# Table of Drude plasma energy, shear modulus and elastic constant C11 for crystals of space group P3m1 that contain nitrogen

For 12 crystals of space group P3m1 that contain nitrogen I calculated the Drude plasma energy, shear modulus and elastic constant C11 with PBEsol, running the calculations in VASP 6.6.1. The table lists the results.

| crystal | Drude plasma energy (eV) | shear modulus (GPa) | C11 (GPa) |
|---|---|---|---|
| Nb2WCN2 | 2.0 | 235.4 | 626.8 |
| Ta2VCN2 | 3.7 | 215.0 | 603.3 |
| HfWCN | 3.7 | 198.3 | 573.2 |
| Hf2WCN2 | 3.9 | 184.5 | 549.0 |
| TiWN | 5.4 | 143.7 | 489.9 |
| TiCrN | 3.9 | 134.3 | 471.1 |
| TiMoN | 4.9 | 132.3 | 458.7 |
| Ta3NbN2 | 6.0 | 128.1 | 456.1 |
| Ta3MoN2 | 5.3 | 115.6 | 442.3 |
| ZrWN | 5.0 | 124.8 | 428.9 |
| WMoN2 | 5.2 | 77.3 | 377.2 |
| Al3AsN2 | 4.6 | 42.4 | 191.8 |

Most crystals with a higher Drude plasma energy come out with a lower shear modulus. Compare TiWN with Al3AsN2. With 5.4 eV against 4.6 eV, TiWN has a higher Drude plasma energy, yet its shear modulus of 143.7 GPa is higher than the 42.4 GPa of Al3AsN2. I see a steady rise of the Drude plasma energy along TiCrN 3.9 eV, TiMoN 4.9 eV, TiWN 5.4 eV, where a single element moves down a group.

Calculations of this kind do not show whether all of these crystals can be made, and some of them exist only on paper.